Calculations with SevenNet-0 in SevenNet 0.13.0 supplied the shear modulus, mean nearest-neighbour distance and Poisson's ratio shown here for 9 crystals of space group Amm2. Calculations like these say nothing about whether all the crystals can be made. Some of them exist only on paper.

| crystal | shear modulus (GPa) | mean nearest-neighbour distance (Å) | Poisson's ratio |
|---|---|---|---|
| Ba2NbInO6 | 51.7 | 2.17 | 0.280 |
| MnFe3CoNiPt2 | 44.6 | 2.52 | 0.281 |
| HfTaNbN3 | 138.2 | 2.25 | 0.296 |
| ZrHfTi6N8 | 124.1 | 2.14 | 0.303 |
| MgHfTiO5 | 59.4 | 1.97 | 0.324 |
| TaNbWP3 | 67.5 | 2.49 | 0.347 |
| Li2NbVO6 | 17.1 | 1.85 | 0.373 |
| Co5Pd3 | 43.2 | 2.50 | 0.378 |
| CoIr3Ru2 | 59.5 | 2.65 | 0.408 |

At 2.65 Å, the mean nearest-neighbour distance of CoIr3Ru2 is the largest listed. Li2NbVO6 sits at the other end with 1.85 Å. Sorted by mean nearest-neighbour distance, the crystals fall in no recognizable order of Poisson's ratio. Close in mean nearest-neighbour distance, at 2.52 Å and 2.49 Å, the crystals MnFe3CoNiPt2 and TaNbWP3 still differ markedly in Poisson's ratio, with 0.281 and 0.347.